## Elastic constant C13, Debye temperature and lattice parameter c of crystals of space group I4mm that contain nitrogen: calculated values

This table gathers elastic constant C13, Debye temperature and lattice parameter c for 8 crystals of space group I4mm that contain nitrogen. All of them came from PBEsol calculations run in Quantum ESPRESSO 7.5.

| crystal | C13 (GPa) | elastic Debye temperature (K) | c (Å) |
|---|---|---|---|
| HfTiN2O | 130.79 | 370 | 10.372 |
| ZrHfN2O | 130.74 | 338 | 10.927 |
| ScAlGaN3 | 159.40 | 845 | 12.612 |
| Ti2NbCN2 | 118.05 | 860 | 12.926 |
| Hf2NbCN2 | 110.92 | 569 | 13.519 |
| Hf2NbC2N | 113.82 | 600 | 13.650 |
| ZrHf2C2N | 107.81 | 605 | 13.790 |
| YScInN3 | 123.05 | 589 | 14.010 |

Crystals with a larger lattice parameter c mostly had a lower elastic constant C13. The tendency did not hold for YScInN3 and Hf2NbCN2. Although YScInN3 had the larger lattice parameter c, 14.010 Å against 13.519 Å, its elastic constant C13 was higher (123.05 GPa against 110.92 GPa). Among the 4 crystals that contain carbon, the elastic constant C13 averaged 112.65 GPa, against 136.00 GPa among the rest. Among these crystals, ScAlGaN3 had the highest elastic constant C13, at 159.40 GPa, and ZrHf2C2N the lowest, at 107.81 GPa.